Computed maximum shift of a host atom, outward shift of the neighbours and maximum gap near the Fermi level of point defects in crystals that contain silicon

Here we turn to 7 point defects in crystals that contain silicon. Their maximum shift of a host atom, outward shift of the neighbours and maximum gap near the Fermi level, as listed in the table, come from calculations with PBE performed in Quantum ESPRESSO.

| crystal | crystal structure | defect | max. shift of a host atom (Å) | mean outward shift of neighbours (Å) | max. gap near the Fermi level (eV) |
|---|---|---|---|---|---|
| SiC | P3m1 | C vacancy (site 4 of 5), cell of 39 atoms | 0.064 | 0.008 | 0.607 |
| Ge2SiN4 | P2_1/m | Si-on-Ge antisite (site 2 of 2), cell of 28 atoms | 0.092 | -0.084 | 2.713 |
| Si5GeN8 | I-4 | Ge-on-Si antisite (site 1 of 2), cell of 28 atoms | 0.097 | 0.093 | 3.544 |
| Mg2SiGeN4 | Pc | N vacancy (site 4 of 4), cell of 31 atoms | 0.136 | -0.037 | 1.732 |
| HfSiC2 | R3m | Hf-on-Si antisite, +2.25% biaxial strain in the (0001) plane, cell of 28 atoms | 0.213 | 0.200 | 1.020 |
| RbAlSiO4 | P6_3 | Si vacancy, cell of 41 atoms | 0.445 | 0.269 | 3.694 |
| SiS2 | I-42d | S-on-Si antisite, cell of 24 atoms | 0.487 | 0.129 | 1.018 |

The largest maximum gap near the Fermi level in the table, 3.694 eV, belongs to the Si vacancy in RbAlSiO4, whereas the C vacancy in SiC has the smallest, 0.607 eV. The outward shift of the neighbours gives little indication of the maximum gap near the Fermi level here. The 3 crystals that contain germanium have a mean maximum gap near the Fermi level of 2.663 eV, compared with 1.585 eV for the rest.